For this exercise, the density of states near the Fermi level and surface energy of 9 films that contain tin were calculated with PBE, using VASP, and collected in the table below.

| crystal | crystal structure | film | DOS within 0.2 eV of the Fermi level (states/eV per atom) | surface energy (J/m²) |
|---|---|---|---|---|
| CdCu2Sn(11-20) | P-6m2 | 6.3 Å | 0.52 | 0.727 |
| GaCo2Sn(110) | P4/mmm | 4.3 Å | 1.43 | 0.995 |
| GaSn(100) | I-4m2 | 13.9 Å | 0.36 | 0.283 |
| CuPtSn2(010) | Pnnm | 14.3 Å | 0.51 | 0.815 |
| ZnPtSn2(10-10) | P-3m1 | 11.4 Å | 0.47 | 0.636 |
| Ti3Sn(111) | Cu3Au type | 7.2 Å | 1.72 | 1.445 |
| GeSn4C3(11-20) | P3m1 | 5.6 Å | 0.47 | 0.547 |
| CuSnAs2(110) | I-42d | 6.2 Å | 0.33 | 0.497 |
| LaPdRuSn2(100) | I-4m2 | 8.9 Å | 0.70 | 0.899 |

Of all entries, Ti3Sn(111) had the highest density of states near the Fermi level (1.72 states/eV per atom) and CuSnAs2(110) the lowest density of states near the Fermi level (0.33 states/eV per atom). The table showed a tendency for the surface energy to be higher in crystals whose density of states near the Fermi level was higher. For CdCu2Sn(11-20) compared with CuPtSn2(010), the tendency was reversed. The density of states near the Fermi level was 0.52 states/eV per atom against 0.51 states/eV per atom, while the surface energy was 0.727 J/m² against 0.815 J/m², so CdCu2Sn(11-20) had the higher density of states near the Fermi level and still the lower surface energy.